## Density, volume per atom and formation energy for crystals of space group Pmm2

Calculated values (PBEsol, VASP 6.6.1) of the density, volume per atom and formation energy are tabulated for 14 crystals of space group Pmm2. The column of mean atomic mass was obtained from the formula alone.

| crystal | mean atomic mass (u) | density (g/cm³) | volume per atom (Å³) | formation energy (eV/atom) |
|---|---|---|---|---|
| CuIrMo2 | 112 | 13.3 | 14.0 | -0.06 |
| NbRe2WP4 | 97 | 11.2 | 14.3 | -0.51 |
| NbCo2Ru | 78 | 10.4 | 12.5 | -0.17 |
| Ta3NbSi4 | 94 | 9.9 | 15.6 | -0.37 |
| Ni3Cu3Sn2 | 76 | 9.6 | 13.0 | -0.12 |
| MnCoNi6 | 58 | 9.1 | 10.6 | -0.02 |
| Mn4Pb4As3P | 109 | 9.0 | 20.0 | -0.05 |
| Al4NiAg2Ir | 72 | 8.1 | 14.6 | -0.42 |
| Co7PdSi4 | 53 | 8.0 | 10.9 | -0.44 |
| Zr2HfNbSe8 | 90 | 6.7 | 22.6 | -0.90 |
| GaIn3As2N2 | 74 | 6.2 | 19.9 | 0.04 |
| TaVO5 | 45 | 5.7 | 12.9 | -2.60 |
| GaB3SbAs3 | 56 | 5.6 | 16.8 | 0.13 |
| Li2ScTa | 60 | 5.4 | 18.6 | 0.39 |

No clear relation between the formation energy and the density is seen in this table. Split by whether they contain tantalum, the crystals give mean formation energies of -0.86 eV/atom (3 crystals) and -0.23 eV/atom (the rest). The formation energy of Li2ScTa, 0.39 eV/atom, is the highest formation energy in the table. At the other end stands TaVO5 with -2.60 eV/atom.